Defect formation energy, maximum shift of a host atom and outward shift of the neighbours of point defects in crystals that contain tungsten

Below are the defect formation energy, maximum shift of a host atom and outward shift of the neighbours for 9 point defects in crystals that contain tungsten. All values come from PBE+D3(BJ) calculations that I ran in VASP 6.6.1.

```
crystal	crystal structure	defect	defect formation energy (eV)	max. shift of a host atom (Å)	mean outward shift of neighbours (Å)
TiWTe2S2	P-6m2	W-on-Ti antisite, cell of 24 atoms	1.81	0.031	-0.023
WMoTe4	P2_1/m	Te vacancy (site 2 of 4), cell of 23 atoms	2.57	0.137	0.107
Ta2WMoSe8	Pmm2	Se vacancy (next to 2 Mo and 1 Ta), cell of 23 atoms	3.05	0.145	-0.111
WSe2	P6_3/mmc	W vacancy, −3% biaxial strain in the (0001) plane, cell of 23 atoms	3.06	0.093	-0.091
WMo3S8	Pmm2	S vacancy (site 1 of 4), cell of 23 atoms	3.32	0.039	-0.026
W2TeS3	P3m1	S-on-W antisite (next to 3 S and 3 Te), cell of 24 atoms	3.96	0.117	0.074
TaW3Se8	P-6m2	Se-on-W antisite (site 2 of 2), cell of 36 atoms	4.37	0.189	0.131
WMo3Se8	P-6m2	Mo vacancy (site 2 of 2), cell of 35 atoms	5.42	0.035	-0.029
W2SeS3	P3m1	W vacancy (next to 6 S), cell of 23 atoms	6.38	0.085	0.013
```

Knowing the defect formation energy of a crystal in this set tells me little about its outward shift of the neighbours. Crystals that contain selenium (5 of them) average 4.46 eV in defect formation energy, while the remaining ones average 2.92 eV. No crystal in the table exceeds the W vacancy in W2SeS3 in defect formation energy (6.38 eV), and none falls below the W-on-Ti antisite in TiWTe2S2 (1.81 eV).

The defects are neutral, and their energies are for atoms exchanged with the pure elements.